The following data cover 9 films that contain oxygen. For each, the table gives the mean nearest-neighbour distance and band gap, calculated with WC in SIESTA.

| crystal | crystal structure | film | mean nearest-neighbour distance (Å) | band gap (eV) |
|---|---|---|---|---|
| SnSiO4(010) | – | 10 Å, O at the surface | 1.861 | 1.027 |
| HfTiO4(100) | I-4m2 | 3.9 Å | 1.893 | 3.664 |
| CuO(101) | P4_2/mmc | 7.7 Å | 1.867 | 0.000 |
| LaVO4(100) | I4_1/amd | 7.5 Å | 1.827 | 3.120 |
| Cd2Ag3BiO6(010) | C2/m | 10.1 Å | 2.102 | 0.000 |
| Mg2Cd3O5(110) | – | 9 Å, Mg at the surface | 2.053 | 0.947 |
| VO2(001) | P4_2/mnm | 6.8 Å | 1.833 | 0.000 |
| Ag2O(111) | Pn-3m | 10.9 Å | 2.055 | 0.402 |
| LaNbO4(001) | I4_1/a | 5.7 Å | 1.951 | 4.006 |

- Among these crystals the mean nearest-neighbour distance is largest for Cd2Ag3BiO6(010) and smallest for LaVO4(100), with values of 2.102 Å and 1.827 Å.
- For these crystals the mean nearest-neighbour distance and the band gap appear unrelated, at least in any way that is clear from the table.
- Although the mean nearest-neighbour distance of LaVO4(100) (1.827 Å) is close to that of VO2(001) (1.833 Å), their band gaps are well apart, at 3.120 eV and 0.000 eV.